### Formation energy, maximum zone-centre phonon frequency without LO shift and transverse speed of sound for a set of crystals that contain aluminium

For 18 crystals that contain aluminium, formation energy, maximum zone-centre phonon frequency without LO shift and transverse speed of sound were computed at the MACE-MPA-0 level using MACE and are summarized in the table. Mean atomic mass is determined by the formula and was not computed.

| crystal | formation energy (eV/atom) | max. phonon at Γ, no LO shift (cm⁻¹) | transverse speed of sound (km/s) | mean atomic mass (u) |
|---|---|---|---|---|
| Ba10Al10InPb (Pmm2) | −0.307 | 266.15 | 1.96 | 89.32 |
| TiAlCoPt (Pmmm) | −0.711 | 340.06 | 2.53 | 82.22 |
| AlInSe3 (R-3c) | −0.528 | 258.71 | 1.49 | 75.74 |
| Al4B4Sb5As3 (P3m1) | 0.137 | 499.85 | 2.56 | 61.55 |
| Hf2Ti2AlN5 (Imm2) | −1.597 | 563.51 | 3.97 | 54.97 |
| AlCo2Ni (P-6m2) | −0.070 | 333.92 | 3.31 | 50.89 |
| Al2Ni2Cu (P3m1) | −0.372 | 362.18 | 3.10 | 46.98 |
| Y4AlN5 (C2/m) | −1.465 | 576.40 | 4.15 | 45.26 |
| ScAlIn2N4 (C2/m) | −0.573 | 564.96 | 4.04 | 44.70 |
| Al8Cu3Ag (C222) | −0.088 | 309.80 | 2.60 | 42.86 |
| AlGa5N6 (R3) | −0.691 | 670.68 | 4.31 | 38.30 |
| Al4As2PN (Cm) | −0.558 | 567.03 | 3.05 | 37.84 |
| VAl3 (I4/mmm) | −0.265 | 329.84 | 4.57 | 32.97 |
| AlPS4 (I-4) | −0.555 | 487.23 | 2.69 | 31.03 |
| ScAl2InO6 (R3) | −2.883 | 668.75 | 4.33 | 30.97 |
| YAl2GaO6 (Cm) | −2.908 | 710.47 | 2.71 | 30.86 |
| NbAlO4 (P2_1/c) | −2.716 | 758.51 | 4.31 | 30.65 |
| AlInB2N4 (P-4m2) | −0.513 | 951.00 | 4.70 | 27.43 |

A higher mean atomic mass is mostly accompanied by a lower transverse speed of sound. Compared with AlPS4, Y4AlN5 has a higher mean atomic mass (45.26 u against 31.03 u), while its transverse speed of sound is higher (4.15 km/s against 2.69 km/s). The transverse speed of sound averages 4.04 km/s over the 6 entries that contain nitrogen and 3.01 km/s over all other entries.